### Calculated mean nearest-neighbour distance and band gap of crystals of space group R32 that contain oxygen

Listed below are the mean nearest-neighbour distance and band gap of 16 crystals of space group R32 that contain oxygen. All values were calculated with PBE in SIESTA.

```
crystal      mean nearest-neighbour distance (Å)  band gap (eV)
Ca2SiCO6                                    1.63           3.76
SrHfAl2O6                                   1.98           3.65
KLiTa2O6                                    2.10           2.38
CdTiO3                                      2.03           1.87
Sc4S3O3                                     2.26           1.39
LiNb2AgO6                                   2.05           1.36
SrSc2SnO6                                   2.06           1.19
LiTa2CuO6                                   2.01           0.94
HfHgO3                                      2.11           0.41
BaLaSn2O6                                   2.25           0.00
CdPbO3                                      2.24           0.00
SrLaSn2O6                                   2.23           0.00
Ba2Au3Sb3O8                                 2.32           0.00
Ba2Au3Bi3O8                                 2.35           0.00
Ta2CuHgO6                                   2.08           0.00
CaLaSn2O6                                   2.21           0.00
```

- Crystals that contain barium (3 in the table) average 0.00 eV in band gap, the others 1.30 eV.
- A larger band gap mostly goes with a smaller mean nearest-neighbour distance.
- Compared with Ta2CuHgO6, Sc4S3O3 has the larger band gap (1.39 eV against 0.00 eV), yet its mean nearest-neighbour distance is larger, at 2.26 Å against 2.08 Å.